Calculations with PBEsol in Quantum ESPRESSO 7.5 supply the gap between filled and empty levels and maximum shift of a host atom of 6 point defects in crystals that contain scandium, and the table collects the results.

| crystal | crystal structure | defect | gap between filled and empty levels (eV) | max. shift of a host atom (Å) |
|---|---|---|---|---|
| ScGa2InO6 | P-3m1 | Sc interstitial, cell of 31 atoms | 0.000 | 0.408 |
| ScCu3Se3 | R-3 | Sc vacancy, cell of 27 atoms | 0.000 | 0.161 |
| Sc5InN6 | P-3m1 | In-on-Sc antisite (site 1 of 3), cell of 36 atoms | 0.418 | 0.082 |
| YSc5N6 | P2/m | N vacancy (site 4 of 4), cell of 23 atoms | 0.000 | 0.081 |
| ScPdSb | Imm2 | Sb-on-Sc antisite, +0.75% biaxial strain in the (110) plane, cell of 24 atoms | 0.294 | 0.064 |
| ScInN2 | I4_1/amd | In-on-Sc antisite, cell of 32 atoms | 1.514 | 0.056 |

A mean gap between filled and empty levels of 0.644 eV is found for the 3 crystals that contain indium, against 0.098 eV for all the rest. If we order the crystals by maximum shift of a host atom, we see that those with a larger maximum shift of a host atom mostly have a smaller gap between filled and empty levels, though not in every case. The In-on-Sc antisite in Sc5InN6 and the N vacancy in YSc5N6 run against this tendency. The In-on-Sc antisite in Sc5InN6 has the larger maximum shift of a host atom (0.082 Å against 0.081 Å), while its gap between filled and empty levels of 0.418 eV is larger than the 0.000 eV of the N vacancy in YSc5N6.